With r2SCAN+D4 in VASP 6.6.1, the volume per atom and formation energy were calculated for 11 crystals that contain indium, and the table collects the results. The mean atomic mass is not a result of the calculations but follows from the formula.

```
crystal        structure  volume per atom (Å³)  mean atomic mass (u)  formation energy (eV/atom)
InB3N4             P-43m                   8.0                    25                       -0.36
MgZn2GaInO6           Pm                  11.8                    40                       -2.03
InN             wurtzite                  15.5                    64                       -0.18
InN              WC type                  13.0                    64                        0.38
NaInBr4             P3m1                  27.6                    76                       -1.09
GaIn3Se4            P3m1                  28.5                    91                       -0.65
InSe                 R3m                  29.8                    97                       -0.67
InSe         zinc blende                  34.2                    97                       -0.33
NaInI4              P3m1                  35.4                   108                       -0.89
In2TeSe           P6_3mc                  33.1                   109                       -0.54
AgInTe2             R-3m                  26.8                   119                       -0.27
```

A higher mean atomic mass mostly goes with a larger volume per atom. A counterexample is AgInTe2, whose mean atomic mass of 119 u is higher than the 97 u of InSe (zinc blende), while its volume per atom, 26.8 Å³, is smaller than the 34.2 Å³ found for InSe (zinc blende). The mean volume per atom is 12.2 Å³ for the 3 crystals that contain nitrogen and 28.4 Å³ for all others.